# Calculated elastic constant C13, elastic constant C12 and maximum zone-centre phonon frequency without LO shift of crystals that contain sulfur

We calculated the elastic constant C13, elastic constant C12 and maximum zone-centre phonon frequency without LO shift of 9 crystals that contain sulfur with MACE-MPA-0. The calculations used MACE 0.3.16. The table gives the results.

| crystal | structure | C13 (GPa) | C12 (GPa) | max. phonon at Γ, no LO shift (cm⁻¹) |
|---|---|---|---|---|
| La3Sb2S | P-3m1 | 42.1 | 32.4 | 190.09 |
| HfSiS4 | I4_1/amd | 71.8 | 37.7 | 521.32 |
| LiGaS2 | R3m | 17.2 | 75.6 | 409.63 |
| Mg4TeSe2S | P3m1 | 32.1 | 38.2 | 352.70 |
| Mg4HgSe2S3 | R3m | 33.8 | 38.9 | 360.46 |
| GeSnS2 | P4/mmm | 27.5 | 71.5 | 142.80 |
| Zn5Te2SeS2 | R3m | 27.4 | 32.8 | 290.84 |
| ZnPbS2 | R-3m | 51.8 | 72.9 | 257.62 |
| Co3PtSiS2 | R-3m | 86.1 | 96.9 | 336.72 |

No clear trend connects the elastic constant C12 with the maximum zone-centre phonon frequency without LO shift in this set. For the 3 crystals that contain selenium, the elastic constant C12 averages 36.6 GPa. The remaining crystals average 64.5 GPa.

Some of these crystals exist only on paper. The calculations do not show whether all of them can be made.